Crystals of two elements: calculated Fermi velocity, density and density of states near the Fermi level

Here we give the Fermi velocity, density and density of states near the Fermi level for 13 crystals of two elements. These are calculated values, obtained with PBE in VASP 6.6.1.

| crystal | mean Fermi velocity (×10⁵ m/s) | density (g/cm³) | DOS within 0.2 eV of the Fermi level (states/eV per atom) |
|---|---|---|---|
| TaAl2 (fluorite) | 3.58 | 6.35 | 1.07 |
| WN (zinc blende) | 4.70 | 12.92 | 0.95 |
| FeCo3 (C2/m) | 3.07 | 8.70 | 0.92 |
| Ag2O (CdI2 type) | 3.50 | 8.74 | 0.66 |
| CuMo3 (Cu3Au type) | 6.16 | 9.88 | 0.59 |
| YB2 (I4/mmm) | 5.15 | 3.93 | 0.58 |
| PdC (rock salt) | 5.84 | 9.09 | 0.58 |
| CoSi (zinc blende) | 5.64 | 4.39 | 0.52 |
| Al3Ga (C2/m) | 12.42 | 3.70 | 0.41 |
| BAs (rock salt) | 12.21 | 5.78 | 0.40 |
| LuAg2 (I4/mmm) | 6.58 | 10.44 | 0.36 |
| MgZn (Pmma) | 9.84 | 4.15 | 0.30 |
| Zn3Cd (Pmm2) | 11.06 | 7.42 | 0.27 |

There is a general trend for the Fermi velocity to fall as the density of states near the Fermi level rises, although it does not hold for every crystal. The rule does not hold for every pair. Although Al3Ga has the higher density of states near the Fermi level (0.41 states/eV per atom, compared with 0.30 states/eV per atom for MgZn), its Fermi velocity of 12.42 ×10⁵ m/s is higher than the 9.84 ×10⁵ m/s of MgZn. The density of states near the Fermi level ranges from 0.27 states/eV per atom for Zn3Cd to 1.07 states/eV per atom for TaAl2.